### A table of effective electron mass and band gap for crystals that contain oxygen

The table lists the calculated effective electron mass and band gap of 8 crystals that contain oxygen, obtained at the PBE level with VASP. Band gaps calculated with PBE are usually smaller than measured ones. These results did not reveal which crystals could be made in practice. Some of them existed only on paper.

```
crystal        structure  electron mass (mₑ)  band gap (eV)
BaSn2PbO6         P4/nbm                0.51          1.159
Ag2PbO2             C2/c                0.58          1.347
HfSn3O8             Cmmm                0.26          1.623
SiGe3O8             Cmmm                0.26          1.876
TiO2            I4_1/amd                0.60          2.095
Ba4ZrHf2PbO12     I4/mmm                0.55          2.246
Li2CO3          P6_3/mmc                0.87          3.982
Ga2P3H3O9         P6_3/m                0.78          5.139
```

Broadly, the crystals with the larger effective electron masses were also those with the larger band gaps. One exception was Ag2PbO2 compared with SiGe3O8. Its effective electron mass was larger, at 0.58 mₑ versus 0.26 mₑ, but its band gap, at 1.347 eV, was smaller than the 1.876 eV of SiGe3O8.